### Crystals of four elements compared by effective hole mass and mean nearest-neighbour distance

We calculated the effective hole mass and mean nearest-neighbour distance for 9 crystals of four elements, using PBE in VASP 6.6.1, and collected the results in the table that follows. The mean atomic mass column is different from the others, since it comes straight from the formula rather than from any calculation.

```
crystal              hole mass (mₑ)  mean atomic mass (u)  mean nearest-neighbour distance (Å)
Hf2SiGeO8 (I-4m2)             2.774                  48.8                                 1.77
Cs2Na2Sb2O5 (Cm)              2.634                  57.8                                 2.20
Zn2GeSnO6 (Ima2)              2.180                  41.8                                 1.87
YGa2InO6 (R3)                 2.005                  43.9                                 2.06
LuV2BiO8 (I-4)                1.371                  51.2                                 1.85
Sr3Hf2SnO9 (P4/mmm)           1.349                  58.8                                 2.23
Mg3Zn2Hg3S8 (C2/m)            0.622                  66.4                                 2.41
Sc2GeSe3S (Imm2)              0.505                  61.6                                 2.65
Zn8Te3SeS4 (P3m1)             0.254                  69.6                                 2.43
```

If you run down the column, Hf2SiGeO8 has the largest effective hole mass at 2.774 mₑ, and Zn8Te3SeS4 has the smallest at 0.254 mₑ. If you sort by effective hole mass, the mean nearest-neighbour distances tend to drop as you go, so a larger effective hole mass mostly goes with a smaller mean nearest-neighbour distance.

An exception is Cs2Na2Sb2O5: its effective hole mass is larger than that of LuV2BiO8 (2.634 mₑ against 1.371 mₑ), yet its mean nearest-neighbour distance is larger (2.20 Å against 1.85 Å). The mean effective hole mass is 0.460 mₑ for the 3 crystals that contain sulfur and 2.052 mₑ for all the rest. For LuV2BiO8 and Sr3Hf2SnO9 the effective hole mass barely differs (1.371 mₑ, 1.349 mₑ), whereas the mean nearest-neighbour distance clearly does (1.85 Å, 2.23 Å).